# Calculated density of states near the Fermi level, mean nearest-neighbour distance and density of crystals of space group P3m1

Below are calculated density of states near the Fermi level, mean nearest-neighbour distance and density for 8 crystals of space group P3m1. The method throughout is r2SCAN, and the code is VASP 6.6.1.

| crystal | DOS within 0.2 eV of the Fermi level (states/eV per atom) | mean nearest-neighbour distance (Å) | density (g/cm³) |
|---|---|---|---|
| Re7W3 | 0.869 | 2.72 | 20.281 |
| W4MoAs4C | 0.395 | 2.46 | 12.714 |
| HfTaNb2N4 | 0.249 | 2.23 | 11.293 |
| PtSnPb4C4 | 0.460 | 2.31 | 10.074 |
| Zr2NbCN2 | 0.319 | 2.26 | 7.301 |
| AlB3Sb2N2 | 0.177 | 1.83 | 5.118 |
| SiGe3Sn2 | 0.029 | 2.54 | 5.086 |
| Si3Sn2C3 | 0.284 | 2.04 | 4.280 |

The density and the density of states near the Fermi level mostly rise together here, with a few crystals out of step. An exception to watch for is HfTaNb2N4. Its density of 11.293 g/cm³ is above the 7.301 g/cm³ of Zr2NbCN2, and still its density of states near the Fermi level (0.249 states/eV per atom) is lower than that of Zr2NbCN2 (0.319 states/eV per atom). The highest density of states near the Fermi level belongs to Re7W3, with 0.869 states/eV per atom, and the lowest density of states near the Fermi level to SiGe3Sn2, with 0.029 states/eV per atom.